For 7 single layers, the ionisation energy and band gap were calculated with optB86b-vdW, using VASP. The results are collected in the following table. The calculations started from structures that had already been relaxed with PBE+D3(BJ).

```
crystal    ionisation energy (eV)  band gap (eV)
YCl3                        8.434          4.962
LaIO                        6.674          3.399
ZrHf2S6                     6.488          1.149
InSe                        6.155          1.614
HfS3                        6.040          1.045
MgAu2SiS4                   5.442          1.850
Tl2O                        4.959          1.008
```

As a tendency, the band gap increased along with the ionisation energy across the table. One exception was ZrHf2S6: its ionisation energy was higher than that of MgAu2SiS4 (6.488 eV against 5.442 eV), yet its band gap, 1.149 eV, was smaller than the 1.850 eV of MgAu2SiS4. The ionisation energy ranged from 4.959 eV for Tl2O to 8.434 eV for YCl3.